The density of states near the Fermi level and formation energy of 11 crystals that contain germanium were calculated with LDA, using VASP, and are collected in the table. The mean atomic mass is fixed by the formula and is not an output of the calculations.

| crystal | structure | DOS within 0.2 eV of the Fermi level (states/eV per atom) | formation energy (eV/atom) | mean atomic mass (u) |
|---|---|---|---|---|
| NiIrGe2 | Pmc2_1 | 0.310 | −0.38 | 99 |
| CoIrSiGe | Pmn2_1 | 0.603 | −0.49 | 88 |
| InGeBiS4 | I-4m2 | 0.130 | −0.38 | 75 |
| Ag2GePbO4 | P-3m1 | 0.370 | −0.85 | 70 |
| CoNiGe2 | Pmc2_1 | 0.341 | −0.39 | 66 |
| TiVGe2 | P-6m2 | 0.658 | −0.37 | 61 |
| SiGe2C | R3m | 0.143 | 0.53 | 46 |
| Ti4Si3Ge | R3 | 0.716 | −0.58 | 44 |
| Si3GeSnC3 | Pm | 0.100 | 0.27 | 39 |
| Si2GeC | P-4m2 | 0.214 | 0.30 | 35 |
| Si4GeC | Imm2 | 0.050 | 0.30 | 33 |

The density of states near the Fermi level tends to fall as the formation energy rises. TiVGe2 and CoNiGe2 go against this: TiVGe2 has the higher formation energy (−0.37 eV/atom against −0.39 eV/atom), yet its density of states near the Fermi level is higher (0.658 states/eV per atom against 0.341 states/eV per atom). Averaged over the 4 crystals that contain carbon, the density of states near the Fermi level is 0.127 states/eV per atom, against 0.447 states/eV per atom for the rest. The highest density of states near the Fermi level belongs to Ti4Si3Ge (0.716 states/eV per atom) and the lowest to Si4GeC (0.050 states/eV per atom).